Formation energies across crystals of space group Pmm2 that contain tin

The formation energies in this table come from PBEsol calculations in VASP and cover 8 crystals of space group Pmm2 that contain tin. I took the mean atomic mass straight from the formula, not from the calculations.

| crystal | formation energy (eV/atom) | mean atomic mass (u) |
|---|---|---|
| TaSn2SbO6 | −1.5803 | 63.61 |
| Ge5Sn7 | 0.0474 | 99.51 |
| Sr2TiSnO6 | −2.7874 | 43.78 |
| Si5Ge2Sn5 | 0.1171 | 73.27 |
| Ca2TiSnO6 | −2.7159 | 34.27 |
| InCu5Sn2 | 0.0579 | 83.75 |
| Mg2TiSnO6 | −2.3257 | 31.12 |
| Zr4TiSn3O16 | −2.7864 | 42.70 |

Crystals with a higher formation energy mostly have a higher mean atomic mass as well, though not in every case. One case against the trend: for Mg2TiSnO6 the formation energy is −2.3257 eV/atom and the mean atomic mass is 31.12 u, for Sr2TiSnO6 the formation energy is −2.7874 eV/atom and the mean atomic mass is 43.78 u. The higher formation energy here comes with the lower mean atomic mass. I also found Si5Ge2Sn5 and Ge5Sn7 going against it. With 0.1171 eV/atom against 0.0474 eV/atom, Si5Ge2Sn5 has a higher formation energy than Ge5Sn7, while its mean atomic mass of 73.27 u is lower than that of Ge5Sn7, which is 99.51 u. Calculations of this kind don't show whether all of these crystals can be made. Some of them exist only on paper.